Crystals of space group R3m that contain tellurium: calculated formation energy, lattice parameter a and band gap

The table below lists the calculated formation energy, lattice parameter a and band gap of 10 crystals of space group R3m that contain tellurium. All values were obtained with vdW-DF-cx in SIESTA 5.4.2. Some of these crystals exist only on paper, and calculations of this kind cannot show whether all of them can be made.

\begin{tabular}{lrrr}
\hline
crystal & formation energy (eV/atom) & a (Å) & band gap (eV) \\
\hline
AgInTe2 & -0.0780 & 4.6203 & 0.000 \\
In3SbTe6 & -0.2401 & 4.3170 & 0.000 \\
InTe & -0.2984 & 4.3382 & 0.210 \\
Be3HgTe2S2 & -0.4226 & 3.9017 & 0.986 \\
Mg2Hg3Te4Se & -0.4406 & 4.5376 & 0.000 \\
Mg2Zn3Te4Se & -0.5431 & 4.3366 & 0.819 \\
ZnBe3Te2S2 & -0.5843 & 3.8235 & 1.945 \\
MgBe3Te2S2 & -0.7344 & 3.8702 & 1.893 \\
MgZnTeSe & -0.7779 & 4.2858 & 1.745 \\
Sc2SnTe4 & -0.9543 & 4.1316 & 0.000 \\
\hline
\end{tabular}

Among these crystals, AgInTe2 has the largest lattice parameter a at 4.6203 Å, while ZnBe3Te2S2 has the smallest at 3.8235 Å. As a rule, though not without exceptions, a larger band gap goes along with a smaller lattice parameter a in this set. The trend does not hold for Mg2Zn3Te4Se and Sc2SnTe4. Although the band gap of Mg2Zn3Te4Se, 0.819 eV, is larger than that of Sc2SnTe4, 0.000 eV, its lattice parameter a is larger, at 4.3366 Å against 4.1316 Å. Of the entries, 3 crystals contain sulfur, and their mean lattice parameter a is 3.8651 Å, whereas the remaining crystals average 4.3667 Å.